# Effective hole mass, band gap and effective electron mass across crystals of four elements

Below are effective hole mass, band gap and effective electron mass of 11 crystals of four elements. None of the values is measured. They were computed in VASP with MS2. These calculations start from structures relaxed with PBEsol. The formula determines the mean atomic mass. No calculation was involved.

```json
[
  {"crystal": "RbAuI2Br", "structure": "P-1", "hole mass (mₑ)": 0.16, "mean atomic mass (u)": 123, "band gap (eV)": 0.302, "electron mass (mₑ)": 0.1},
  {"crystal": "Rb2Au2IBr5", "structure": "P1", "hole mass (mₑ)": 0.22, "mean atomic mass (u)": 109, "band gap (eV)": 0.391, "electron mass (mₑ)": 0.1},
  {"crystal": "Y2Sc2GaN5", "structure": "R3m", "hole mass (mₑ)": 0.60, "mean atomic mass (u)": 41, "band gap (eV)": 0.647, "electron mass (mₑ)": 0.3},
  {"crystal": "Y2Sc2InN5", "structure": "P1", "hole mass (mₑ)": 0.59, "mean atomic mass (u)": 45, "band gap (eV)": 1.041, "electron mass (mₑ)": 0.4},
  {"crystal": "Sc2AlIn2N5", "structure": "Cm", "hole mass (mₑ)": 0.70, "mean atomic mass (u)": 42, "band gap (eV)": 2.208, "electron mass (mₑ)": 0.6},
  {"crystal": "Ba2LaAg5S6", "structure": "C2/m", "hole mass (mₑ)": 0.86, "mean atomic mass (u)": 82, "band gap (eV)": 1.439, "electron mass (mₑ)": 0.6},
  {"crystal": "HfTiSi2C4", "structure": "P3m1", "hole mass (mₑ)": 2.04, "mean atomic mass (u)": 41, "band gap (eV)": 1.141, "electron mass (mₑ)": 0.6},
  {"crystal": "La2ScAlO6", "structure": "Cm", "hole mass (mₑ)": 2.45, "mean atomic mass (u)": 45, "band gap (eV)": 3.355, "electron mass (mₑ)": 0.6},
  {"crystal": "CaCdC2O6", "structure": "R-3", "hole mass (mₑ)": 2.05, "mean atomic mass (u)": 27, "band gap (eV)": 4.038, "electron mass (mₑ)": 0.8},
  {"crystal": "CsPbBrCl2", "structure": "Pmn2_1", "hole mass (mₑ)": 1.69, "mean atomic mass (u)": 98, "band gap (eV)": 3.340, "electron mass (mₑ)": 0.8},
  {"crystal": "Cs4Pb4BrCl11", "structure": "Pm", "hole mass (mₑ)": 2.33, "mean atomic mass (u)": 92, "band gap (eV)": 3.426, "electron mass (mₑ)": 0.9}
]
```

The largest effective hole mass belongs to La2ScAlO6, at 2.45 mₑ. The smallest belongs to RbAuI2Br, at 0.16 mₑ. The trend is positive. A larger band gap usually comes with a larger effective hole mass. Sc2AlIn2N5 and HfTiSi2C4 form an exception. Sc2AlIn2N5 has a larger band gap (2.208 eV against 1.141 eV). Its effective hole mass is smaller all the same (0.70 mₑ against 2.04 mₑ). Split the table by whether the crystals contain nitrogen. The 3 that do average 0.63 mₑ in effective hole mass. The rest average 1.48 mₑ.